Calculated volumes per atom of crystals of space group Pnma

My calculations with PET-OMat-S in UPET gave the volumes per atom of the 16 crystals of space group Pnma shown in the table. The mean atomic mass follows from the formula of each crystal and was not obtained from the calculations.

| crystal | mean atomic mass (u) | volume per atom (Å³) |
|---|---|---|
| Bi2Te3 | 160.15 | 37.8 |
| Ca2In | 64.99 | 32.5 |
| Bi2Se3 | 130.97 | 30.3 |
| HfIn | 146.66 | 22.8 |
| NaHfCuSe3 | 83.66 | 22.6 |
| YNi | 73.80 | 20.2 |
| YP2 | 50.28 | 19.0 |
| CaLiN | 20.34 | 14.4 |
| SrHfO3 | 62.82 | 13.9 |
| CaHfO3 | 53.31 | 12.9 |
| LuCrO3 | 54.99 | 11.0 |
| YAlO3 | 32.78 | 10.4 |
| LiNiPO4 | 22.94 | 10.1 |
| CaCo2O4 | 31.71 | 9.6 |
| MnCoN | 42.63 | 9.1 |
| CoB | 34.87 | 7.8 |

As far as I can see, the volume per atom tends to be larger where the mean atomic mass is higher, with some exceptions. For MnCoN and CaLiN, the relation is reversed. The mean atomic mass of MnCoN is higher (42.63 u against 20.34 u), but its volume per atom is smaller (9.1 Å³ against 14.4 Å³). CoB and LiNiPO4 also do not follow the pattern. With 34.87 u, CoB has the higher mean atomic mass of the two (LiNiPO4 has 22.94 u), but its volume per atom is smaller: 7.8 Å³ for CoB and 10.1 Å³ for LiNiPO4. The 3 crystals that contain cobalt have a mean volume per atom of 8.8 Å³, while the others have a mean of 19.8 Å³. At the top of the range for volume per atom is Bi2Te3 with 37.8 Å³, and at the bottom is CoB with 7.8 Å³.